### Table of density, formation energy and volume per atom for crystals that contain silicon

Here 20 crystals that contain silicon are compared by their density, formation energy and volume per atom, each value calculated with r2SCAN as implemented in VASP 6.6.1.

```
crystal        structure  density (g/cm³)  formation energy (eV/atom)  volume per atom (Å³)
Ca3SiSe             P3m1             2.62                       -0.95                 28.77
MgZn2Si2GeP6          Cm             3.23                       -0.24                 20.14
Si3Ge3SnC            R3m             4.59                        0.29                 19.58
Si4Ge3C            P-43m             3.94                        0.21                 18.01
TiSi3O8               P3             2.07                       -3.08                 17.40
ZrHfTi2Si4Ge4       C222             6.63                       -0.44                 16.04
Zr2TiNbSi8          Amm2             4.85                       -0.55                 15.63
ZrTi2TaSi4Ge4       C222             6.83                       -0.41                 15.61
HfTi2VSi4           Pmm2             5.99                       -0.44                 15.17
TiMoSi2            P-6m2             5.59                       -0.33                 14.86
TaNb3Si8            C222             6.48                       -0.48                 14.60
HfTiWSi6              P2             7.43                       -0.42                 14.37
PtSi           CsCl type            12.98                       -0.13                 14.28
CoNiPt6Si8            Cm            11.04                       -0.65                 14.22
Ti2VWSi4            Pmmm             6.55                       -0.31                 14.04
Ni2PdSi6          I4/mmm             5.17                       -0.27                 13.99
WMo2Si6             C222             7.54                       -0.37                 13.31
HfSiC2               R3m             7.31                       -0.17                 13.10
Al2Co4SiGe3           Cm             6.91                       -0.27                 12.87
MgCo6Si6          P6/mmm             6.01                       -0.36                 11.61
```

Of all entries, Ca3SiSe shows the largest volume per atom (28.77 Å³), while MgCo6Si6 shows the smallest (11.61 Å³). Volume per atom and density tend to move in opposite directions here, a larger volume per atom mostly coming with a lower density. Compare ZrTi2TaSi4Ge4 with Ni2PdSi6. With 15.61 Å³ against 13.99 Å³, ZrTi2TaSi4Ge4 has the larger volume per atom, and still its density is higher: 6.83 g/cm³ against 5.17 g/cm³. The heavier atoms of ZrTi2TaSi4Ge4 explain the result: their mean mass is 64.23 u, compared with 43.59 u for Ni2PdSi6. Density being mean atomic mass over volume per atom, ZrTi2TaSi4Ge4 ends up denser although each atom takes up more room. Another exception appears with HfTiWSi6 and MgCo6Si6: HfTiWSi6 has the larger volume per atom (14.37 Å³ against 11.61 Å³), yet its density is higher than that of MgCo6Si6 (7.43 g/cm³ against 6.01 g/cm³). Although HfTiWSi6 has the larger volume per atom, it is the denser of the two. The reason is that its atoms are heavier on average, 64.30 u against 42.03 u for MgCo6Si6, and density is the mean atomic mass divided by the volume per atom. Both CoNiPt6Si8 and Ni2PdSi6 have close values of volume per atom (14.22 Å³ and 13.99 Å³), yet CoNiPt6Si8 has a density of 11.04 g/cm³ and Ni2PdSi6 one of 5.17 g/cm³. Splitting the table helps. For the 3 crystals that contain cobalt, the mean volume per atom is 12.90 Å³, and for the remaining ones it is 16.41 Å³.

These calculations say nothing about whether each crystal can be made, and some are known only on paper.